This entry records maximum shift of a host atom and defect formation energy for 8 point defects in crystals that contain silicon. None of the values are measured: each comes from a PBE calculation in GPAW 26.7.0.

| crystal | crystal structure | defect | max. shift of a host atom (Å) | defect formation energy (eV) |
|---|---|---|---|---|
| SiGe3 | P3m1 | Ge vacancy (site 2 of 6), cell of 31 atoms | 0.389 | 2.1 |
| SiGe | Cm | Ge vacancy (site 5 of 6), cell of 35 atoms | 0.414 | 3.4 |
| Si4Ge3C | P-43m | C interstitial, cell of 33 atoms | 0.697 | 2.0 |
| Si2Ge4SnPb | I-4 | Si interstitial, cell of 33 atoms | 0.144 | 2.7 |
| Si3Ge | P3m1 | Si vacancy (next to 3 Ge and 1 Si), −1.5% biaxial strain in the (0001) plane, cell of 35 atoms | 0.296 | 2.3 |
| LaAlSi | I4_1md | La vacancy, cell of 29 atoms | 0.372 | 4.1 |
| SiGe5N8 | Pm | N vacancy (site 1 of 8), cell of 27 atoms | 0.332 | 3.1 |
| Si5Ge7 | Cm | Ge vacancy (site 7 of 7), cell of 23 atoms | 0.313 | 2.4 |

Sorting by maximum shift of a host atom does not bring the defect formation energy into any recognisable order here. Defect formation energy runs from 2.0 eV for the C interstitial in Si4Ge3C up to 4.1 eV for the La vacancy in LaAlSi.

Defect energies are given for neutral defects, with atoms exchanged with the pure elements.